The table lists the volume per atom and density of 14 crystals of space group C2/m that contain sulfur, calculated with PET-MAD-S 1.6+D3(BJ) in UPET. The column for mean atomic mass is derived from the formula and does not depend on the calculations.

\begin{tabular}{lrrr}
\hline
crystal & mean atomic mass (u) & volume per atom (Å³) & density (g/cm³) \\
\hline
ZrHf4S10 & 75.05 & 22.43 & 5.6 \\
ZrHfS4 & 66.33 & 22.56 & 4.9 \\
WSeS & 98.29 & 19.44 & 8.4 \\
HfPt2S6 & 84.56 & 19.74 & 7.1 \\
ZrSeS & 67.42 & 24.19 & 4.6 \\
Ti2Sn3S10 & 51.50 & 21.56 & 4.0 \\
Bi4Te2Se3S & 136.01 & 30.18 & 7.5 \\
ZnPS3 & 38.51 & 19.63 & 3.3 \\
Hg3Bi2S2Cl8 & 91.16 & 26.66 & 5.7 \\
HfPtS4 & 83.64 & 20.62 & 6.7 \\
WTeS & 114.50 & 21.87 & 8.7 \\
In4Se3S & 91.03 & 28.70 & 5.3 \\
GaS & 50.89 & 21.61 & 3.9 \\
Bi2TeSeS & 131.32 & 29.63 & 7.4 \\
\hline
\end{tabular}

The density ranges from 3.3 g/cm³ for ZnPS3 to 8.7 g/cm³ for WTeS. Crystals with a higher mean atomic mass tend to have a higher density. Bi4Te2Se3S and WTeS run counter to this trend. The mean atomic mass is 136.01 u for Bi4Te2Se3S and 114.50 u for WTeS, whereas the density is 7.5 g/cm³ and 8.7 g/cm³, so that the density of Bi4Te2Se3S is lower despite its higher mean atomic mass. The volume per atom is 30.18 Å³ for Bi4Te2Se3S and 21.87 Å³ for WTeS. This difference outweighs the heavier atoms of Bi4Te2Se3S, which is why Bi4Te2Se3S is the less dense crystal. Likewise, Hg3Bi2S2Cl8 has a higher mean atomic mass than HfPt2S6 (91.16 u and 84.56 u, respectively), while the density of Hg3Bi2S2Cl8 (5.7 g/cm³) is lower than that of HfPt2S6 (7.1 g/cm³). The lower density of Hg3Bi2S2Cl8 relative to HfPt2S6, despite its heavier atoms, follows entirely from its volume per atom, 26.66 Å³ compared with 19.74 Å³. The mean density is 7.9 g/cm³ among the 3 crystals that contain tellurium and 5.4 g/cm³ among the remainder.